# Density, mean nearest-neighbour distance, formation energy and density of states near the Fermi level calculated for crystals of space group Cmmm

Listed below are 10 crystals of space group Cmmm together with their density, mean nearest-neighbour distance, formation energy and density of states near the Fermi level. These quantities were computed at the r2SCAN level, and VASP 6.6.1 was used for all calculations.

```
crystal,density (g/cm³),mean nearest-neighbour distance (Å),formation energy (eV/atom),DOS within 0.2 eV of the Fermi level (states/eV per atom)
AgSn3,7.80,3.2310,0.24,0.411
InCu2Sn,8.47,2.8897,0.22,0.317
CuIr,15.82,2.5731,0.19,1.028
TaNb3W4,14.72,2.7507,-0.03,0.675
Al3Cu,4.10,2.7198,-0.05,0.336
GeSnSe4,5.44,2.5932,-0.06,0.276
Ti4Al3In,4.79,2.8034,-0.39,0.775
TiSnS4,3.81,2.4444,-0.84,0.077
TiMoS4,3.95,2.3688,-0.95,0.700
RbNb2O5,5.72,2.1082,-2.76,0.214
```

On the whole, crystals with a larger mean nearest-neighbour distance are found to have a higher formation energy. A deviation is observed for Ti4Al3In compared with CuIr. Its mean nearest-neighbour distance is larger (2.8034 Å against 2.5731 Å), but its formation energy (-0.39 eV/atom) is lower than that of CuIr (0.19 eV/atom).